### Calculated density of states near the Fermi level and Fermi velocity for crystals with the rock-salt structure

Below are density of states near the Fermi level and Fermi velocity for 7 crystals with the rock-salt structure. The values come from SCAN calculations run in GPAW. All crystals were relaxed with r2SCAN first. Mean atomic mass is a property of the formula, not a result of these runs.

```
crystal  mean atomic mass (u)  DOS within 0.2 eV of the Fermi level (states/eV per atom)  mean Fermi velocity (×10⁵ m/s)
TaN                      97.5                                                       0.40                           9.907
NbN                      53.5                                                       0.47                           8.539
ZnTe                     96.5                                                       0.49                           6.490
CuSe                     71.3                                                       0.51                           8.413
InAs                     94.9                                                       0.55                           8.317
TaAs                    127.9                                                       0.75                           6.522
TiSb                     84.8                                                       1.02                           3.680
```

The table shows a tendency: a higher Fermi velocity goes mostly with a lower density of states near the Fermi level. Against the trend, InAs has a higher Fermi velocity than ZnTe, 8.317 ×10⁵ m/s against 6.490 ×10⁵ m/s, and a density of states near the Fermi level that is higher, 0.55 states/eV per atom against 0.49 states/eV per atom. With Fermi velocity values of 6.490 ×10⁵ m/s and 6.522 ×10⁵ m/s, ZnTe and TaAs are almost alike. In density of states near the Fermi level they are not: 0.49 states/eV per atom against 0.75 states/eV per atom. Of all entries, TaN shows the highest Fermi velocity (9.907 ×10⁵ m/s) and TiSb the lowest (3.680 ×10⁵ m/s).